Computed density and density of states near the Fermi level, crystals of space group Pm-3m

The following table holds calculated density and density of states near the Fermi level for 7 crystals of space group Pm-3m. We run all calculations with MS2 in VASP 6.6.1.

| crystal | density (g/cm³) | DOS within 0.2 eV of the Fermi level (states/eV per atom) |
|---|---|---|
| Sc3PbC | 6.2 | 0.51 |
| Y3GaO | 5.7 | 0.55 |
| Y3AlO | 4.9 | 0.58 |
| Y3InO | 6.1 | 0.59 |
| YRh3B | 9.4 | 0.67 |
| NbC | 6.2 | 0.98 |
| La3AlB | 5.2 | 0.99 |

- The table places YRh3B at one end of the density range, with 9.4 g/cm³, and Y3AlO at the other, with 4.9 g/cm³.
- We find no clear link between density and density of states near the Fermi level in these data.
- Going down a group in the series Y3AlO 4.9 g/cm³, Y3GaO 5.7 g/cm³, Y3InO 6.1 g/cm³, the density increases at every step.